In the table that follows, each of 8 point defects in crystals that contain titanium is listed with its maximum atomic spin moment and density of states near the Fermi level, as calculated in SIESTA with PBEsol. We start from structures that had already been relaxed with r2SCAN.

```json
[
  {"crystal": "TiH2", "crystal structure": "fluorite", "defect": "Fe-doped, cell of 24 atoms", "max. spin moment of an atom (μB)": 1.89, "DOS within 0.4 eV of the Fermi level (states/eV per atom)": 0.431},
  {"crystal": "Sr2TiFeO6", "crystal structure": "Fm-3m", "defect": "Ba-doped, cell of 40 atoms", "max. spin moment of an atom (μB)": 1.86, "DOS within 0.4 eV of the Fermi level (states/eV per atom)": 0.385},
  {"crystal": "TiAlCu2", "crystal structure": "Heusler", "defect": "25% V", "max. spin moment of an atom (μB)": 1.70, "DOS within 0.4 eV of the Fermi level (states/eV per atom)": 0.532},
  {"crystal": "TiCrB4", "crystal structure": "P6/mmm", "defect": "6.25% C", "max. spin moment of an atom (μB)": 1.67, "DOS within 0.4 eV of the Fermi level (states/eV per atom)": 0.468},
  {"crystal": "HfTi2VO8", "crystal structure": "Cmm2", "defect": "O vacancy (site 4 of 4), cell of 23 atoms", "max. spin moment of an atom (μB)": 1.62, "DOS within 0.4 eV of the Fermi level (states/eV per atom)": 0.297},
  {"crystal": "Ti2PdPt9", "crystal structure": "P4/mmm", "defect": "Co-doped, cell of 24 atoms", "max. spin moment of an atom (μB)": 1.41, "DOS within 0.4 eV of the Fermi level (states/eV per atom)": 0.793},
  {"crystal": "TiNbRu2O8", "crystal structure": "Cmmm", "defect": "H interstitial, cell of 25 atoms", "max. spin moment of an atom (μB)": 0.69, "DOS within 0.4 eV of the Fermi level (states/eV per atom)": 0.512},
  {"crystal": "Y3TiO6", "crystal structure": "P-62m", "defect": "5.56% P", "max. spin moment of an atom (μB)": 0.43, "DOS within 0.4 eV of the Fermi level (states/eV per atom)": 0.366}
]
```

- Sorting the crystals by maximum atomic spin moment leaves the density of states near the Fermi level scattered, so within this table the two are not clearly related.
- Averaging the maximum atomic spin moment over the 4 crystals that contain oxygen gives 1.15 μB, compared with 1.67 μB for the rest.
- The maximum atomic spin moment ranges from 0.43 μB for Y3TiO6 with 5.56% P up to 1.89 μB for Fe-doped TiH2.